### A comparison of crystals of space group Pm by band gap and formation energy

I used SIESTA with PBE+D3(BJ) to calculate the band gap and formation energy for 7 crystals of space group Pm. The table gives the values I obtained. I did not calculate the mean atomic mass, since it can be worked out from the chemical formula alone.

| crystal | mean atomic mass (u) | band gap (eV) | formation energy (eV/atom) |
|---|---|---|---|
| In8As3P5 | 81.1 | 0.3 | -0.1831 |
| InSb3Te3Se3 | 110.0 | 0.0 | -0.2451 |
| Ga8As3P5 | 58.6 | 1.1 | -0.3522 |
| ZnHg5S6 | 105.1 | 0.0 | -0.4342 |
| Ga4Te2SeS | 80.6 | 0.6 | -0.4697 |
| Al8As3P5 | 37.2 | 1.8 | -0.5179 |
| GaInSeS | 73.9 | 0.8 | -0.6047 |

The mean atomic mass and the band gap mostly move in opposite directions: when the mean atomic mass is higher, the band gap is usually smaller. The crystals Al8As3P5 1.8 eV, Ga8As3P5 1.1 eV, In8As3P5 0.3 eV differ only in one element, which moves down a group. Along this series the band gap decreases every time.